## Sheets that contain tellurium compared by ionisation energy, electron affinity and band gap

Below are 9 sheets that contain tellurium. For each, ionisation energy, electron affinity and band gap were computed with HSE06 in VASP. The geometries come from an earlier relaxation with r2SCAN+D3(BJ).

```
crystal                      form  ionisation energy (eV)  electron affinity (eV)  band gap (eV)
InTe      turned 180°, Te over Te                    5.59                    3.72            1.9
MoTeSe                   3 layers                    5.24                    3.76            1.5
MnBi2Te4                 2 layers                    5.10                    3.88            1.2
ThTe2I2                  2 layers                    5.90                    4.05            1.8
Bi2Te3               single layer                    5.77                    4.33            1.4
Bi2Te2S              single layer                    5.84                    4.39            1.5
CrGeTe3                  2 layers                    5.31                    4.41            0.9
CrSiTe3                  2 layers                    5.34                    4.42            0.9
Sb2TeSe2  turned 180°, Se over Te                    5.53                    4.61            0.9
```

Where the electron affinity is larger, the band gap is mostly smaller. Bi2Te2S breaks the tendency. With 4.39 eV, its electron affinity is larger than the 3.88 eV of MnBi2Te4. Its band gap of 1.5 eV is larger than the 1.2 eV of MnBi2Te4. The electron affinity ranges from 3.72 eV for InTe to 4.61 eV for Sb2TeSe2. Bi2Te2S and CrSiTe3 have nearly the same electron affinity, 4.39 eV and 4.42 eV. Their band gap differs clearly, 1.5 eV against 0.9 eV.